**Calculated c-axis Drude plasma energy and elastic constant C13 of crystals of space group P4/nmm**

For 6 crystals of space group P4/nmm, the table lists c-axis Drude plasma energy and elastic constant C13 as calculated at the PBEsol level in VASP 6.6.1.

```
crystal  c-axis Drude plasma energy (eV)  C13 (GPa)
NbSiAs                               1.9         86
HfTiGe                               2.6         80
NiRuGe                               2.9        183
HfTiSi                               3.2         94
TaPd                                 3.9        178
TaPt                                 4.0        192
```

As a rule, a higher elastic constant C13 goes with a higher c-axis Drude plasma energy in this table, with some exceptions. NbSiAs and HfTiGe go against this: NbSiAs has the higher elastic constant C13 of the two (86 GPa against 80 GPa), yet its c-axis Drude plasma energy is lower (1.9 eV against 2.6 eV). Of all entries, TaPt shows the highest elastic constant C13 (192 GPa) and HfTiGe the lowest (80 GPa).